For 14 crystals that contain lithium, the elastic constant C12, elastic constant C11 and mean nearest-neighbour distance were calculated with MACE-MPA-0+D3(BJ) in MACE 0.3.16 and are given below. Some of the crystals exist only on paper. The calculations do not settle which can be made.

```
crystal             C12 (GPa)  C11 (GPa)  mean nearest-neighbour distance (Å)
NaLiTe (P4/nmm)          5.16      60.18                                2.865
Li2TaPO6 (R3)          126.59     279.36                                1.814
Li2MgO2 (P-3m1)         73.66     236.66                                1.967
LiYO2 (I4_1/amd)       339.71      33.14                                2.246
Li2Mg2CO (R3m)          49.38     189.37                                2.146
NaLiTaNbSe6 (R3)        32.82      63.60                                2.522
SrLi4N2 (I4_1/amd)      13.85     135.88                                2.026
NaLiTaNbS6 (R3)         44.25      65.24                                2.371
Li2HfTeO6 (R3)          43.43     232.33                                1.962
KLiTaNbO6 (R3)          28.39     155.83                                2.013
LiMg2AlSe4 (I-42m)      36.77      59.93                                2.456
LiInO2 (R-3m)           85.75     230.85                                2.211
Li2TiTeO6 (R3)          60.78     251.97                                1.929
Li3NbTe3Se (R3m)         9.70      25.73                                2.542
```

The highest elastic constant C11 belongs to Li2TaPO6 and the lowest elastic constant C11 to Li3NbTe3Se. Crystals with a larger mean nearest-neighbour distance tend to have a lower elastic constant C11. NaLiTaNbSe6 and LiYO2 do not follow this: NaLiTaNbSe6 has the larger mean nearest-neighbour distance (2.522 Å against 2.246 Å), but its elastic constant C11 is higher (63.60 GPa against 33.14 GPa). LiInO2 and SrLi4N2 also depart from the trend. The mean nearest-neighbour distance of LiInO2 is larger, 2.211 Å compared with 2.026 Å, but its elastic constant C11 of 230.85 GPa is higher than the 135.88 GPa of SrLi4N2.